Calculated formation energy, lattice parameter b, density and band gap for crystals of space group Pm

The table below lists the formation energy, lattice parameter b, density and band gap of 9 crystals of space group Pm, calculated with mBEEF in VASP.

```
crystal     formation energy (eV/atom)  b (Å)  density (g/cm³)  band gap (eV)
HfTi2NiSi4                     -0.4631  3.677              6.2           0.00
ZrHfTi2Si4                     -0.7643  3.677              6.3           0.00
Cr2Pd3Pt5                      -0.2001  3.886             16.1           0.00
MgCd2Te3                       -0.7119  4.619              5.0           1.70
Si2Ge3SnN8                     -0.4165  3.070              4.9           2.70
Si5SnN8                        -0.9218  2.977              3.9           3.50
Mg4ClF7                        -3.4764  3.158              2.7           5.36
Ca4ClF7                        -3.9304  3.784              2.8           6.77
Ba4ClF7                        -3.9678  4.268              4.7           6.89
```

- Crystals with a larger band gap mostly had a lower density, though not in every case.
- An exception to this was found in Ba4ClF7 compared with Mg4ClF7: 6.89 eV against 5.36 eV for the band gap, which is larger for Ba4ClF7, but 4.7 g/cm³ against 2.7 g/cm³ for the density, which is higher for Ba4ClF7.
- The 3 crystals that contain fluorine had a mean density of 3.4 g/cm³, the others one of 7.1 g/cm³.
- Cr2Pd3Pt5 came out with the highest density, 16.1 g/cm³, while Mg4ClF7 had the lowest density, 2.7 g/cm³.